Surface energy, density of states near the Fermi level and work function of films with (110) faces that contain gold

Surface energy, density of states near the Fermi level and work function of 9 films with (110) faces that contain gold, from PBEsol calculations in the unnamed plane-wave code.

```
crystal	crystal structure	film	surface energy (J/m²)	DOS within 0.2 eV of the Fermi level (states/eV per atom)	work function (eV)
Hf2Au(110)	I4/mmm	9.1 Å	2.12	1.320	3.935
Nb2Au3(110)	I4/mmm	8.1 Å	1.88	0.895	4.555
In2CuAu3(110)	P4mm	7.5 Å	0.61	0.402	4.569
Nb8Au(110)	I4/mmm	13.7 Å	2.75	1.139	4.647
V8Au(110)	I4/mmm	6.3 Å	3.31	1.714	4.746
Al3Ni2Au3(110)	P4mm	6.9 Å	1.08	0.469	4.753
AgAu5(110)	C2/m	10.9 Å	1.30	0.303	4.957
Au(110)	fcc	4.3 Å	1.29	0.334	5.188
AuPd(110)	P4/mmm	6.0 Å	1.67	1.102	5.455
```

Mostly, a crystal with a higher surface energy also has a higher density of states near the Fermi level. AgAu5(110) and In2CuAu3(110) go against this. AgAu5(110) has the higher surface energy (1.30 J/m² against 0.61 J/m²) but a lower density of states near the Fermi level (0.303 states/eV per atom against 0.402 states/eV per atom). V8Au(110) tops the table in surface energy with 3.31 J/m², and In2CuAu3(110) comes last with 0.61 J/m².